**Reading a table of crystals that contain tin: maximum atomic spin moment and density of states near the Fermi level**

Here 16 crystals that contain tin are set out with their maximum atomic spin moment and density of states near the Fermi level. None of these figures is measured: each was computed with PBE in VASP 6.6.1.

```
crystal	max. spin moment of an atom (μB)	DOS within 0.2 eV of the Fermi level (states/eV per atom)
Co3Cu3Sn2 (R3m)	1.5	1.053
CoAu2Sn (P-6m2)	1.9	1.001
InCoAu2Sn (P3m1)	1.6	0.889
FeAgSnSb (Pmn2_1)	2.2	0.806
Mn2HgSn (Pmmm)	3.5	0.802
MnSn (P4/mmm)	3.3	0.747
MnAlNiSn (F-43m)	3.3	0.678
MnAlPtSn (F-43m)	3.6	0.554
ZnFeSn8 (C222)	1.0	0.532
CoAgAu2Sn4 (P2/m)	0.6	0.526
CuSnF6 (R-3)	0.8	0.493
Ca2RuSnO6 (I4/m)	1.4	0.411
VSnH3 (Cmcm)	1.4	0.364
MnAg2Sn (Heusler)	4.0	0.341
HfRuSn2O6 (Fm-3m)	1.4	0.297
CrSnF6 (R-3)	3.0	0.262
```

Setting the density of states near the Fermi level against the maximum atomic spin moment, we find no consistent pattern in these crystals. No crystal in the table exceeds the density of states near the Fermi level of Co3Cu3Sn2, which is 1.053 states/eV per atom, and none falls below that of CrSnF6, which is 0.262 states/eV per atom. If we group together the 4 crystals that contain cobalt, their densities of states near the Fermi level average 0.867 states/eV per atom. The other crystals average 0.524 states/eV per atom.